Calculated minimum optical phonon frequency, lattice parameter a, transverse speed of sound and Young's modulus of 14 crystals of the WC type. Method r2SCAN, program VASP 6.6.1.

```
crystal  min. optical phonon at Γ (cm⁻¹)   a (Å)  transverse speed of sound (km/s)  Young's modulus (GPa)
HfSe                               209.7  3.5119                               2.8                 210.31
ZrSe                               227.3  3.5801                               3.3                 194.59
TiSe                               254.4  3.4209                               3.8                 210.49
VSe                                293.7  3.3132                               3.8                 241.11
NbP                                312.1  3.3326                               4.3                 296.95
TaP                                321.4  3.3184                               3.4                 328.10
MoP                                395.8  3.2365                               4.5                 362.65
NbC                                460.8  3.0571                               3.5                 255.12
WN                                 473.3  2.8522                               3.4                 489.20
MoN                                495.9  2.8641                               4.5                 466.33
MoC                                509.3  2.9145                               5.4                 614.81
NbN                                520.6  2.9722                               5.3                 554.62
TaN                                527.3  2.9405                               4.1                 621.88
VN                                 552.7  2.7339                               6.6                 660.72
```

The largest lattice parameter a belongs to ZrSe at 3.5801 Å, the smallest lattice parameter a to VN at 2.7339 Å. Crystals with a larger lattice parameter a mostly have a lower minimum optical phonon frequency. Against the trend, NbN has a larger lattice parameter a than WN, 2.9722 Å against 2.8522 Å, while its minimum optical phonon frequency of 520.6 cm⁻¹ is higher than the 473.3 cm⁻¹ of WN. Likewise, TaN has a larger lattice parameter a than MoN (2.9405 Å against 2.8641 Å) but a higher minimum optical phonon frequency (527.3 cm⁻¹ against 495.9 cm⁻¹). With one element replaced down its group (VN 2.7339 Å, NbN 2.9722 Å, TaN 2.9405 Å), lattice parameter a does not change in one direction.